How crystals of space group P3m1 compare in mean nearest-neighbour distance and effective hole mass

For 17 crystals of space group P3m1, we calculated the mean nearest-neighbour distance and effective hole mass. The calculations used PBE and were carried out in VASP 6.6.1.

| crystal | mean nearest-neighbour distance (Å) | hole mass (mₑ) |
|---|---|---|
| SiGe | 2.4034 | 0.12 |
| SiGePb2C4 | 2.0268 | 0.14 |
| Cd8TeSe3S4 | 2.6108 | 0.21 |
| Be2CdHgTe4 | 2.5614 | 0.23 |
| AlGaIn2N4 | 2.0082 | 0.25 |
| Mg5HgTe4Se2 | 2.7115 | 0.25 |
| ScGa2In3N6 | 2.0605 | 0.28 |
| Zn2Cd4Se3S3 | 2.5235 | 0.31 |
| Cd5PbTe5Se | 2.8464 | 0.32 |
| Al2In3BN6 | 1.9020 | 0.34 |
| Mg2Zn2Cd2Se5S | 2.5444 | 0.37 |
| MgZn2CdS4 | 2.3978 | 0.53 |
| Be3CdSe2S2 | 2.1938 | 0.66 |
| Na3BiSbCl9 | 2.6464 | 0.71 |
| ScAl4GaN6 | 1.9257 | 0.76 |
| Cd4Pb2TeS5 | 2.6666 | 1.17 |
| LaLu2ScO6 | 2.2275 | 1.37 |

In this table, the effective hole mass and the mean nearest-neighbour distance show no clear relation.